Crystals that contain tellurium: calculated elastic constant C11, elastic constant C13, Young's modulus and elastic constant C12

Below are elastic constant C11, elastic constant C13, Young's modulus and elastic constant C12 for 6 crystals that contain tellurium. All numbers come from HISS calculations run in the unnamed code.

```
crystal             C11 (GPa)  C13 (GPa)  Young's modulus (GPa)  C12 (GPa)
NaZn2AlTe4 (I-42m)       56.4       34.6                  39.58         33
Mg2GaAgTe4 (I-42m)       55.9       35.6                  42.52         35
ZnCd3Te4 (P3m1)          67.2       28.2                  45.93         34
Zn2AlAgTe4 (I-42m)       70.2       40.9                  59.39         40
Zn2AlAuTe4 (I-42m)       76.8       44.3                  65.70         43
Be4CdTe5 (I-4m2)        110.4       40.9                  88.40         20
```

Between ZnCd3Te4 (28.2 GPa) and Zn2AlAuTe4 (44.3 GPa) lies the whole spread of elastic constant C13 in this table. Crystals with a higher elastic constant C13 mostly have a higher Young's modulus as well, though not in every case. Compare NaZn2AlTe4 with ZnCd3Te4. The elastic constant C13 of NaZn2AlTe4 is 34.6 GPa, that of ZnCd3Te4 28.2 GPa, and yet the Young's modulus of NaZn2AlTe4 (39.58 GPa) is lower than that of ZnCd3Te4 (45.93 GPa). Mean elastic constant C13: 39.9 GPa for the 3 crystals that contain aluminium, 34.9 GPa for all others.